Table of Young's modulus and maximum zone-centre phonon frequency without LO shift for crystals that contain zirconium

The Young's modulus and maximum zone-centre phonon frequency without LO shift given here for 9 crystals that contain zirconium come from PET-MAD-S 1.6 calculations in UPET 0.3.1.

| crystal | structure | Young's modulus (GPa) | max. phonon at Γ, no LO shift (cm⁻¹) |
|---|---|---|---|
| ZrHfN2 | P4/mmm | 324 | 493 |
| ZrWN2O2 | Pc | 241 | 834 |
| ZrTi2Ta2N5 | R3m | 309 | 579 |
| ZrHfTaSi | Pm | 125 | 421 |
| MgZrTlIr | F-43m | 88 | 259 |
| Zr2Hf2C3N | R3m | 386 | 648 |
| Zr2TiZn | P4/mmm | 69 | 197 |
| Zr2HfCN2 | Immm | 366 | 556 |
| ZrWSi4 | F222 | 286 | 443 |

Zr2Hf2C3N has the highest Young's modulus in the table (386 GPa), Zr2TiZn the lowest Young's modulus (69 GPa). Where the Young's modulus is higher, the maximum zone-centre phonon frequency without LO shift is mostly higher as well. Against this, ZrHfN2 has a higher Young's modulus than ZrWN2O2 (324 GPa against 241 GPa) but a lower maximum zone-centre phonon frequency without LO shift (493 cm⁻¹ against 834 cm⁻¹).